**Values of minimum optical phonon frequency, maximum zone-centre phonon frequency without LO shift, volume per atom and band gap in crystals that contain nitrogen**

The table below lists the minimum optical phonon frequency, maximum zone-centre phonon frequency without LO shift, volume per atom and band gap of 10 crystals that contain nitrogen, all calculated with PBEsol in VASP 6.6.1.

| crystal | min. optical phonon at Γ (cm⁻¹) | max. phonon at Γ, no LO shift (cm⁻¹) | volume per atom (Å³) | band gap (eV) |
|---|---|---|---|---|
| TiMoN2 (P-3m1) | 233.61 | 623 | 9.612 | 0.0 |
| AlMoN2 (P4/mmm) | 194.95 | 553 | 9.370 | 0.0 |
| YScAl2N4 (C2/m) | 187.67 | 665 | 10.563 | 0.7 |
| BaCN2 (R-3m) | 162.61 | 2008 | 19.888 | 2.9 |
| Th2SN2 (I4/mmm) | 55.20 | 589 | 19.045 | 1.8 |
| In3AsPN (Imm2) | 45.55 | 398 | 22.453 | 0.0 |
| In4SbP2N (Pmm2) | 38.40 | 479 | 24.288 | 0.0 |
| Sc2GaInN4 (I4/mmm) | -39.02 | 521 | 11.186 | 0.2 |
| Sc2AlIn2N5 (Imm2) | -164.21 | 650 | 11.251 | 1.4 |
| Nb3MoN4 (Pm-3m) | -315.62 | 494 | 10.344 | 0.0 |

If you separate out the 3 crystals that contain molybdenum, their mean band gap is 0.0 eV, compared with 1.0 eV for the rest. As a rough guide, the crystals whose maximum zone-centre phonon frequency without LO shift is higher are mostly also the ones whose band gap is larger. The tendency does not hold for TiMoN2 and Sc2GaInN4. Although TiMoN2 has a higher maximum zone-centre phonon frequency without LO shift (623 cm⁻¹ against 521 cm⁻¹), its band gap (0.0 eV) is smaller than that of Sc2GaInN4 (0.2 eV). When you read the phonon frequencies below, look out for negative values. They stand for imaginary frequencies, and they tell us that the structure is not stable as it is.